Crystals of four elements: mean nearest-neighbour distance and longitudinal speed of sound from calculation

Using MACE, the mean nearest-neighbour distance and longitudinal speed of sound of the 9 crystals of four elements collected in this table were computed with MACE-MPA-0.

| crystal | mean nearest-neighbour distance (Å) | longitudinal speed of sound (km/s) |
|---|---|---|
| Si3GeN4O2 (P1) | 1.69 | 8.2 |
| TiMn2SnO6 (R3) | 2.03 | 6.9 |
| HfSiGe2O8 (C222) | 1.87 | 6.8 |
| KScSn2O6 (Amm2) | 2.11 | 6.3 |
| Zr6AlSnC2 (Fm-3m) | 2.46 | 5.8 |
| Li4ZnGeO4 (C2/m) | 1.91 | 5.8 |
| Pd3PtSi2Ge2 (Pm) | 2.47 | 4.6 |
| CaZnTeSe (P3m1) | 2.65 | 3.4 |
| Li2AlInTe4 (I-4) | 2.70 | 3.2 |

- The lowest longitudinal speed of sound is found for Li2AlInTe4 (3.2 km/s), the highest longitudinal speed of sound for Si3GeN4O2 (8.2 km/s).
- In most cases, a higher longitudinal speed of sound goes together with a smaller mean nearest-neighbour distance.
- Compared with Li4ZnGeO4, KScSn2O6 has a higher longitudinal speed of sound (6.3 km/s vs. 5.8 km/s) and still a larger mean nearest-neighbour distance (2.11 Å vs. 1.91 Å), contrary to the trend.
- Averaged over the 5 entries that contain oxygen, the longitudinal speed of sound is 6.8 km/s, whereas the remaining crystals average 4.2 km/s.